This table collects the calculated band gap and electron affinity of 12 films with (110) faces that contain fluorine. All values come from HSE06@PBE calculations carried out in GPAW 26.7.0. Before these calculations, the crystal structures were relaxed with PBEsol.

```
crystal,crystal structure,film,band gap (eV),electron affinity (eV)
LiAlF4(110),P-43m,11.7 Å,8.8,2.7
Cs2SiF6(110),Fm-3m,9.4 Å,8.5,1.2
LiF(110),rock salt,4.3 Å,7.7,1.0
SrF2(110),–,"8 Å, Sr at the surface",7.6,0.8
Li3Al3H2F10(110),–,"9 Å, H at the surface",7.1,1.5
NaF(110),rock salt,9.8 Å,7.0,1.1
CsF(110),rock salt,8.4 Å,6.2,0.7
Li3Al3Br2F10(110),–,"9 Å, Br at the surface",5.9,2.4
ZnF2(110),rutile,13.3 Å,5.5,4.7
Na2HF(110),P4/mmm,4.7 Å,4.7,0.7
Cs2InAgF6(110),Fm-3m,9.6 Å,4.2,3.4
Sn2IF3(110),Cmcm,4.1 Å,3.6,2.6
```

There is no evident connection here between electron affinity and band gap.